We consider here 6 crystals of space group P-3m1 that contain iridium, whose bulk modulus and formation energy were computed with PET-OMat-S in UPET 0.3.1 and are listed in the table that follows.

| crystal | bulk modulus (GPa) | formation energy (eV/atom) |
|---|---|---|
| KIrS2 | 69 | −0.708 |
| NaIrS2 | 72 | −0.707 |
| LiIrS2 | 76 | −0.757 |
| NiIr2Si6 | 165 | −0.444 |
| Co6Ir | 182 | 0.041 |
| Ni3IrSi2 | 228 | −0.493 |

A higher formation energy tends to accompany a higher bulk modulus in this table. The tendency does not hold for KIrS2 and LiIrS2. Although the formation energy of KIrS2 is higher (−0.708 eV/atom as against −0.757 eV/atom), its bulk modulus of 69 GPa is lower than the 76 GPa of LiIrS2.